Below are 12 films that contain silicon with their density of states near the Fermi level and work function, as calculated using SIESTA 5.4.2 with vdW-DF2. Prior to the calculations, each structure was relaxed with PBEsol.

```
crystal,crystal structure,film,DOS within 0.2 eV of the Fermi level (states/eV per atom),work function (eV)
NiSi2(311),fluorite,8.1 Å,0.3,4.96
NiPtSi2(110),P4mm,6.9 Å,0.3,4.93
CoNiSiGe(010),Pmc2_1,11.7 Å,0.4,4.18
NiSi(010),Pmmn,6.5 Å,0.4,4.77
NiPdSi2(010),Pmn2_1,16.1 Å,0.4,4.80
CoNiSi2(001),P2_1,8.9 Å,0.5,4.71
TiSi(100),–,"10 Å, Si at the surface",0.6,2.92
TiWSi4(110),F222,6.1 Å,0.6,4.26
TaSi2(0001),P6_422,8.7 Å,0.8,4.16
TiSiGe(001),C2/c,8.6 Å,0.8,3.76
ZrCo2Si2(100),I4/mmm,3.7 Å,0.9,4.46
TiTa2Si6(001),C222,6.6 Å,1.0,4.07
```

By and large, density of states near the Fermi level decreases as work function increases across these crystals. One exception: ZrCo2Si2(100) has the larger work function (4.46 eV against 2.92 eV for TiSi(100)), yet its density of states near the Fermi level (0.9 states/eV per atom) is higher than that of TiSi(100) (0.6 states/eV per atom).